Crystals of space group Imma: minimum optical phonon frequency, density, mean nearest-neighbour distance and maximum zone-centre phonon frequency without LO shift

The table below lists the minimum optical phonon frequency, density, mean nearest-neighbour distance and maximum zone-centre phonon frequency without LO shift of 13 crystals of space group Imma, calculated with MACE-MPA-0 in MACE 0.3.16.

```
crystal    min. optical phonon at Γ (cm⁻¹)  density (g/cm³)  mean nearest-neighbour distance (Å)  max. phonon at Γ, no LO shift (cm⁻¹)
WMoO6                               -195.8              5.4                               1.8524                                986.29
Y2NbBiO7                            -130.8              6.2                               2.1367                                910.67
LuZr2AlO7                           -353.1              6.0                               2.0828                                858.14
Mg2NbO4                             -142.8              4.2                               2.0177                                628.13
TiNbN2                               -56.5              6.8                               2.1413                                575.45
ZnCdSnO4                              55.5              6.4                               2.0858                                562.20
TiMoN                                120.2              7.2                               2.0694                                520.28
AlCuMo                                63.3              7.6                               2.5177                                428.74
HfVMn                                114.5             10.4                               2.6193                                272.32
ZrVMn                                137.1              7.1                               2.6008                                264.37
ScFePd                                40.4              7.1                               2.6556                                260.76
TiVMn                                136.5              6.1                               2.5473                                244.80
ZrSnSe4                               31.3              5.2                               2.7343                                192.95
```

A higher minimum optical phonon frequency mostly goes with a lower maximum zone-centre phonon frequency without LO shift in this table. The trend does not hold for every pair. TiMoN has the higher minimum optical phonon frequency (120.2 cm⁻¹ against 31.3 cm⁻¹), yet its maximum zone-centre phonon frequency without LO shift is higher than that of ZrSnSe4 (520.28 cm⁻¹ against 192.95 cm⁻¹).

The table of phonon frequencies should be read with one convention in mind: a negative value marks an imaginary frequency. Where such a value occurs, the structure is not stable in this form.